# Crystals of space group P3m1 that contain selenium: calculated elastic constant C44, formation energy and elastic constant C33

This table summarises the elastic constant C44, formation energy and elastic constant C33 of 8 crystals of space group P3m1 that contain selenium. Each value comes from a PBEsol calculation run in VASP 6.6.1.

```
crystal,C44 (GPa),formation energy (eV/atom),C33 (GPa)
BeCdTeSe,19,-0.32,124.1
Zn4Te3Se,20,-0.44,105.7
Zn3CdSe4,19,-0.62,115.2
ZnCd3Te2Se2,14,-0.46,83.7
BeCd2Se3,16,-0.53,117.3
MgZn2CdSe4,16,-0.75,100.6
Sn3TeSeS,51,-0.39,74.9
Mg2CdTe2Se,12,-0.78,64.9
```

Sorting the table by formation energy shows the elastic constant C44 generally increasing as well, with some exceptions. The tendency does not hold for ZnCd3Te2Se2 and Zn3CdSe4. The formation energy is -0.46 eV/atom for ZnCd3Te2Se2 and -0.62 eV/atom for Zn3CdSe4, while the elastic constant C44 is 14 GPa and 19 GPa respectively, so the elastic constant C44 of ZnCd3Te2Se2 is lower. At -0.32 eV/atom, the formation energy of BeCdTeSe is the highest in the set. At the other end, Mg2CdTe2Se has a formation energy of -0.78 eV/atom.